Results for crystals of three elements: band gap and effective electron mass

This table covers 14 crystals of three elements. Their band gap and effective electron mass come from LDA calculations run in SIESTA 5.4.2. The crystal structures were relaxed beforehand with PBEsol.

```
crystal   structure  band gap (eV)  electron mass (mₑ)
Li3AsO4      Pmn2_1          4.057               0.602
Ga2CdTe4        I-4          1.056               0.102
SrAgAs     P4_2/mmc          0.303               0.153
Al3Ga4N7        R3m          2.529               0.227
Al5GaN6        P31m          3.965               0.328
K3ZnCl5      I4/mcm          4.099               0.417
Sc3In5N8        P-4          1.550               0.339
Zn2SiO4       I-42d          2.883               0.337
PbCO3          Pnma          3.169               0.632
K5AgTe3       P-62m          1.052               0.217
Pt4SbP7          R3          0.665               0.199
Rb3ZnCl5     I4/mcm          4.136               0.393
Al2SbAs       F-43m          0.469               0.094
HfSnO4         Pmmm          1.711               0.297
```

Of all entries, PbCO3 reaches the largest effective electron mass (0.632 mₑ) and Al2SbAs the smallest (0.094 mₑ). In most pairs, the crystal with the larger band gap also has the larger effective electron mass.

The tendency fails for Rb3ZnCl5 and PbCO3. Although Rb3ZnCl5 has the larger band gap, 4.136 eV against 3.169 eV, its effective electron mass of 0.393 mₑ is smaller than the 0.632 mₑ of PbCO3. Of the crystals listed, 4 contain oxygen. Their mean effective electron mass is 0.467 mₑ, while that of the others is 0.247 mₑ.